The substitution energy and gap between filled and empty levels were calculated for 9 hafnium-doped crystals. The method is PBEsol. The program is Quantum ESPRESSO 7.5.

| crystal | crystal structure | defect | substitution energy (eV) | gap between filled and empty levels (eV) |
|---|---|---|---|---|
| Ga4In2AsP5 | Cm | Hf-doped, cell of 24 atoms | 0.14 | 0.0 |
| KLaTi2O6 | P4/mmm | Hf-doped, cell of 40 atoms | -0.83 | 1.9 |
| Sc2TaNbO8 | P2 | Hf-doped, cell of 24 atoms | 1.07 | 0.0 |
| CsRbSnI6 | F-43m | Hf-doped, cell of 36 atoms | -3.10 | 0.2 |
| YVO4 | I4_1/amd | Hf-doped, cell of 36 atoms | 1.57 | 0.0 |
| Ba2TiSnO6 | Fm-3m | Hf-doped, cell of 40 atoms | -5.80 | 2.8 |
| Zr3TiO8 | I-42m | Hf-doped, cell of 48 atoms | -0.33 | 3.4 |
| TiO2 | P3_121 | Hf-doped, cell of 27 atoms | -0.69 | 3.5 |
| YSc4InN6 | C2/m | Hf-doped, cell of 36 atoms | -0.22 | 0.0 |

Crystals with a larger gap between filled and empty levels mostly have a lower substitution energy. The tendency does not hold for Hf-doped Zr3TiO8 and Hf-doped CsRbSnI6. The gap between filled and empty levels of Hf-doped Zr3TiO8 is larger (3.4 eV, against 0.2 eV for Hf-doped CsRbSnI6). Its substitution energy is higher (-0.33 eV, against -3.10 eV). The 4 crystals that contain titanium have a mean gap between filled and empty levels of 2.9 eV. The others have a mean of 0.0 eV.

We treat neutral defects only. The energies assume exchange of atoms with the pure elements.